Results for films with (11-20) faces: mean nearest-neighbour distance, density of states near the Fermi level and work function

For 20 films with (11-20) faces I computed the mean nearest-neighbour distance, density of states near the Fermi level and work function with PBE in the unnamed code. The table gives the results.

| crystal | crystal structure | film | mean nearest-neighbour distance (Å) | DOS within 0.2 eV of the Fermi level (states/eV per atom) | work function (eV) |
|---|---|---|---|---|---|
| ZnNiSe2(11-20) | R-3m | 5.4 Å | 2.4561 | 0.722 | 4.699 |
| CoW(11-20) | WC type | 4.0 Å | 2.4640 | 1.117 | 4.206 |
| Ba2N(11-20) | R-3m | 10.1 Å | 2.5374 | 0.451 | 2.143 |
| FeCo(11-20) | R-3m | 8.9 Å | 2.4405 | 1.193 | 4.191 |
| TiNbAlC(11-20) | P6_3mc | 6.2 Å | 2.2245 | 0.699 | 3.353 |
| GeSn4C3(11-20) | P3m1 | 5.6 Å | 2.0969 | 0.470 | 4.436 |
| NbN(11-20) | – | 8 Å, Nb at the surface | 2.1098 | 0.524 | 3.912 |
| TiAl4(11-20) | R-3m | 8.8 Å | 2.7448 | 0.717 | 3.700 |
| HfTiSbP(11-20) | P6_3mc | 7.5 Å | 2.5115 | 0.645 | 4.190 |
| CuAuSn2(11-20) | P-6m2 | 8.6 Å | 2.6637 | 0.385 | 4.370 |
| GePb4C3(11-20) | P3m1 | 5.9 Å | 2.0370 | 0.351 | 3.515 |
| CoNi2PdSi6Ge2(11-20) | – | 8 Å, Pd at the surface | 2.3577 | 0.239 | 4.606 |
| Ta5Nb2N7(11-20) | – | 10 Å, Nb at the surface | 2.1751 | 0.446 | 3.999 |
| HfTaNb2C3(11-20) | R3m | 7.9 Å | 2.1287 | 0.592 | 3.534 |
| Ti2AlN(11-20) | P6_3/mmc | 6.0 Å | 2.1816 | 0.709 | 3.323 |
| CuBi(11-20) | NiAs type | 11.1 Å | 2.6899 | 0.508 | 4.240 |
| Ge2PbC(11-20) | P-6m2 | 7.9 Å | 2.1255 | 0.364 | 3.979 |
| HfVN2(11-20) | P-6m2 | 4.5 Å | 1.9438 | 0.825 | 3.545 |
| TaN(11-20) | – | 10 Å, Ta at the surface | 2.1722 | 0.442 | 4.430 |
| Ni2Cu5(11-20) | R-3m | 6.3 Å | 2.4496 | 0.719 | 4.479 |

- Across these crystals, the work function shows no clear dependence on the mean nearest-neighbour distance.
- Ba2N(11-20) and HfTiSbP(11-20) have nearly the same mean nearest-neighbour distance (2.5374 Å and 2.5115 Å) but clearly different work functions (2.143 eV and 4.190 eV).
- At the top of the range in mean nearest-neighbour distance is TiAl4(11-20) with 2.7448 Å, at the bottom HfVN2(11-20) with 1.9438 Å.